### Survey of longitudinal speed of sound, lattice parameter c and maximum zone-centre phonon frequency without LO shift in crystals of space group R3 that contain oxygen

The table lists the longitudinal speed of sound, lattice parameter c and maximum zone-centre phonon frequency without LO shift of 7 crystals of space group R3 that contain oxygen, calculated with PBEsol in the unnamed code.

```
crystal	longitudinal speed of sound (km/s)	c (Å)	max. phonon at Γ, no LO shift (cm⁻¹)
MgZnSn2O6	6.24	14.0933	610.42
HfZn2SnO6	5.43	14.0475	643.94
Sc2GaInO6	7.28	13.9802	636.95
MgZnGe2O6	7.15	13.8307	680.26
MgZnSi2O6	8.61	13.6975	770.46
Mg2TiSiO6	9.08	13.5731	718.00
ScAl3O6	9.73	13.2218	707.74
```

- Where the lattice parameter c is larger, the maximum zone-centre phonon frequency without LO shift is mostly lower.
- MgZnSi2O6 and ScAl3O6 depart from this. MgZnSi2O6 has the larger lattice parameter c (13.6975 Å against 13.2218 Å), yet its maximum zone-centre phonon frequency without LO shift is higher (770.46 cm⁻¹ against 707.74 cm⁻¹).
- Of all entries, MgZnSi2O6 has the highest maximum zone-centre phonon frequency without LO shift, at 770.46 cm⁻¹. MgZnSn2O6 has the lowest, at 610.42 cm⁻¹.